Below are the substitution energy, distance to the site's neighbours and change in volume per atom of 6 cadmium-doped crystals that contain oxygen, all calculated in the unnamed code at the PBEsol level.

```
crystal	crystal structure	defect	substitution energy (eV)	mean distance to neighbours (Å)	change in volume (%)
Ta2O5	C2/c	Cd-doped, cell of 28 atoms	12.1	2.17	2.4
Al4Bi2O9	Pbam	Cd-doped, cell of 30 atoms	7.3	2.18	4.8
AlGa2InO6	Cm	Cd-doped, cell of 30 atoms	4.4	2.11	2.6
Zn2GaNO2	Cmc2_1	Cd-doped, cell of 36 atoms	3.9	2.15	1.9
Ba3In2O5F2	I4/mmm	Cd-doped, cell of 24 atoms	2.6	2.14	0.4
InAgO2	R-3m	Cd-doped, cell of 28 atoms	2.3	2.28	0.3
```

The substitution energy mostly rises with the change in volume per atom: a larger change in volume per atom tends to come with a higher substitution energy. Cd-doped Al4Bi2O9 goes against this: its change in volume per atom is larger than that of Cd-doped Ta2O5 (4.8 % against 2.4 %), yet its substitution energy is lower (7.3 eV against 12.1 eV). The 3 crystals that contain indium average 1.1 % in change in volume per atom, the others 3.0 %. The change in volume per atom is largest for Cd-doped Al4Bi2O9, at 4.8 %, and smallest for Cd-doped InAgO2, at 0.3 %. The energies given are those of neutral defects, taking atoms from or giving them to the pure elements.